Defect formation energy and outward shift of the neighbours of point defects in crystals that contain silicon

The table lists the defect formation energy and outward shift of the neighbours of 12 point defects in crystals that contain silicon, calculated with SevenNet-l3i5 in SevenNet.

| crystal | crystal structure | defect | defect formation energy (eV) | mean outward shift of neighbours (Å) |
|---|---|---|---|---|
| SiO2 | C2 | O vacancy (site 2 of 8), cell of 23 atoms | 5.7 | -0.22 |
| SiGeSn2O8 | Cmm2 | O vacancy (site 1 of 4), cell of 23 atoms | 4.0 | -0.18 |
| TiTaSi4 | F222 | Ta vacancy, cell of 47 atoms | 3.1 | -0.08 |
| Si6Ge9Sn | P3m1 | Si vacancy (site 5 of 6), cell of 47 atoms | 2.3 | -0.25 |
| Si9Ge | Cm | Si vacancy (site 7 of 9), cell of 29 atoms | 2.2 | -0.25 |
| TiCoSi | P-62m | Co vacancy, cell of 26 atoms | 1.8 | 0.00 |
| TiSi2 | Fddd | Si vacancy, +2.4% biaxial strain in the (001) plane, cell of 35 atoms | 1.7 | -0.04 |
| SiGe9 | R3m | Si-on-Ge antisite (site 2 of 9), cell of 30 atoms | 0.0 | -0.06 |
| SiGe7 | Amm2 | Ge-on-Si antisite, cell of 32 atoms | 0.0 | 0.06 |
| Si5Ge3C2 | C2 | Ge-on-Si antisite (site 2 of 3), cell of 30 atoms | -0.1 | 0.04 |
| PdSi | Pnma | Si vacancy, cell of 31 atoms | -0.3 | 0.00 |
| ZrSiC2 | R3m | Zr-on-Si antisite, cell of 28 atoms | -1.1 | 0.24 |

In most cases, a crystal whose outward shift of the neighbours is larger has a lower defect formation energy. The O vacancy in SiGeSn2O8 and the Si vacancy in Si9Ge run against this tendency. The O vacancy in SiGeSn2O8 has the larger outward shift of the neighbours, -0.18 Å against -0.25 Å, but its defect formation energy, 4.0 eV, is higher than the 2.2 eV of the Si vacancy in Si9Ge.